The following table contains the calculated minimum optical phonon frequency, shear modulus, volume per atom and elastic constant C33 for 10 crystals that contain sulfur. All values were obtained with PET-OMAD-S in UPET 0.3.1.

| crystal | min. optical phonon at Γ (cm⁻¹) | shear modulus (GPa) | volume per atom (Å³) | C33 (GPa) |
|---|---|---|---|---|
| CuBS2 (I-42d) | 102.32 | 63.3 | 13.75 | 168.3 |
| LuBS3 (R-3c) | 20.78 | 22.6 | 20.57 | 69.3 |
| MgZn2SeS2 (P3m1) | 49.41 | 25.2 | 21.29 | 118.9 |
| ZnBe2Cd3Se5S (P3m1) | 24.47 | 22.6 | 22.67 | 135.2 |
| SrCa4S5 (R-3m) | 72.38 | 38.1 | 23.15 | 99.7 |
| MgPb2SeS2 (P3m1) | 47.69 | 29.9 | 23.83 | 92.9 |
| InTlSeS (P4/mmm) | 33.74 | 15.1 | 24.02 | 86.5 |
| SiSnS4 (I-4) | 85.55 | 12.0 | 24.81 | 32.9 |
| Ba3Zr2Te3S4 (I4mm) | 22.29 | 16.6 | 30.79 | 53.8 |
| CsInS2 (I-42d) | 42.22 | 9.0 | 31.32 | 21.3 |

In most cases, a higher elastic constant C33 was accompanied by a higher shear modulus. Compared with MgPb2SeS2, ZnBe2Cd3Se5S had a higher elastic constant C33 (135.2 GPa against 92.9 GPa) but a lower shear modulus (22.6 GPa against 29.9 GPa), contrary to the trend. Among these crystals, the shear modulus reached its maximum of 63.3 GPa for CuBS2 and its minimum of 9.0 GPa for CsInS2.